# Table of electron affinity, ionisation energy and band gap for films with (11-20) faces

The table gives calculated values for 10 films with (11-20) faces. It shows the electron affinity, ionisation energy and band gap. We used PBEsol in SIESTA for all of them. The structures used here come from an earlier relaxation with PBE.

\begin{tabular}{lrrrrr}
\hline
crystal & crystal structure & film & electron affinity (eV) & ionisation energy (eV) & band gap (eV) \\
\hline
GaInSbP(11-20) & R3m & 8.6 Å & 3.833 & 4.73 & 0.90 \\
MgSiO3(11-20) & R3c & 4.9 Å & 3.019 & 6.23 & 3.22 \\
ZrSiC2(11-20) & R3m & 8.3 Å & 2.716 & 3.41 & 0.70 \\
AlGaAsN(11-20) & R3m & 3.5 Å & 3.258 & 5.43 & 2.18 \\
Ge2Sn(11-20) & P3m1 & 4.3 Å, H-capped & 3.299 & 4.91 & 1.61 \\
MgTiO3(11-20) & R-3 & 10.2 Å & 3.837 & 6.68 & 2.84 \\
Al2PN(11-20) & R3m & 3.4 Å & 3.110 & 5.82 & 2.71 \\
MgZrN2(11-20) & R-3m & 8.0 Å & 2.767 & 3.50 & 0.73 \\
Si5C(11-20) & P3m1 & 3.6 Å & 4.341 & 4.94 & 0.60 \\
GaAlN2(11-20) & P3m1 & 4.8 Å & 3.917 & 5.46 & 1.54 \\
\hline
\end{tabular}

There is a trend in the table. Crystals with a higher ionisation energy tend to have a larger band gap. Si5C(11-20) does not fit the trend when compared with GaInSbP(11-20). It has the higher ionisation energy of the two (4.94 eV and 4.73 eV). However, its band gap is smaller (0.60 eV and 0.90 eV). In the table, the band gap ranges from 0.60 eV for Si5C(11-20) to 3.22 eV for MgSiO3(11-20). So MgSiO3(11-20) has the largest band gap and Si5C(11-20) the smallest band gap.